Values of work function and net spin moment per atom in films with (110) faces

The following table gives calculated work function and net spin moment per atom for 9 films with (110) faces. The calculations used PBE as implemented in VASP. All structures had been relaxed with PBEsol prior to the calculations reported here.

| crystal | crystal structure | film | work function (eV) | net moment per atom (μB) |
|---|---|---|---|---|
| Fe(110) | bcc | 13.8 Å | 4.803 | 2.3 |
| FeCo(110) | – | 10 Å, Fe at the surface | 4.869 | 2.2 |
| MnFe2Co(110) | P4/mmm | 7.8 Å | 4.774 | 2.1 |
| MnZn(110) | CsCl type | 6.2 Å | 4.665 | 1.7 |
| Fe3Co5Ag2(110) | – | 10 Å, Ag at the surface | 4.723 | 1.6 |
| MnPtAs(110) | half-Heusler | 8.4 Å | 4.498 | 1.3 |
| Ni(110) | fcc | 9.8 Å | 4.476 | 0.7 |
| AlFe(110) | CsCl type | 10.1 Å | 4.557 | 0.6 |
| Al2CoAg(110) | P4/mmm | 8.0 Å | 4.684 | 0.0 |

The work function is largest for FeCo(110), with 4.869 eV, and smallest for Ni(110), with 4.476 eV. On the whole, the net spin moment per atom increases with the work function, though the trend admits exceptions. One departure from the trend concerns Al2CoAg(110) and MnPtAs(110). The work function is 4.684 eV for Al2CoAg(110) and 4.498 eV for MnPtAs(110), while the net spin moment per atom is 0.0 μB and 1.3 μB respectively, so the net spin moment per atom of Al2CoAg(110) is smaller. A mean work function of 4.745 eV applies to the 5 crystals that contain iron, while the rest average 4.581 eV.